Calculated values of band gap and volume per atom across crystals of space group Cm that contain tellurium

For 13 crystals of space group Cm that contain tellurium, we calculated the band gap and volume per atom with HSE06, using the unnamed code, and the results are collected in the table below.

```
crystal         band gap (eV)  volume per atom (Å³)
Zn3Be3TeSe5              2.89                  21.0
Cu2HgSiTeSeS2            1.18                  22.5
Ag3TeC3S2N3              3.17                  25.7
Y5ScAs3Te3               0.00                  26.1
Cu4SiGeTe6               0.00                  26.7
Cu2GeTe3                 0.00                  27.2
Ag3Te2C3SN3              2.96                  27.9
Al3GaGeSb2Te             1.28                  28.1
Mg4Te3S                  2.71                  30.6
Mg2Cd2Te3S               1.97                  31.4
Mg2Cd3Te3Se2             1.90                  31.7
AlGa2Cd3Sb3Te3           0.94                  31.9
Al2GaCd3Bi3Te3           0.19                  33.6
```

Of the entries, 5 crystals contain sulfur, and their mean band gap is 2.40 eV, whereas the remaining crystals average 0.90 eV. Within this table, the band gap and the volume per atom show no clear relation to each other.